Table of mean nearest-neighbour distance and work function for single layers that contain tellurium

Below are 9 single layers that contain tellurium with their mean nearest-neighbour distance and work function, all computed with r2SCAN+D3(BJ) using the unnamed plane-wave code.

```
crystal     mean nearest-neighbour distance (Å)  work function (eV)
Ta5Te2                                   2.8722               3.822
CuTe                                     2.5850               4.656
Hf3TiTe8                                 2.8369               4.920
Zr2TiTe6                                 2.8370               4.948
TiTe2                                    2.7675               4.950
ZrHfTe2Se2                               2.7449               4.998
Zr3TiTe8                                 2.8454               5.001
Zr2Te3Se                                 2.8178               5.003
Sn2Te3Se                                 2.8404               5.346
```

The work function ranges from 3.822 eV for Ta5Te2 to 5.346 eV for Sn2Te3Se. No consistent trend links mean nearest-neighbour distance and work function in these data.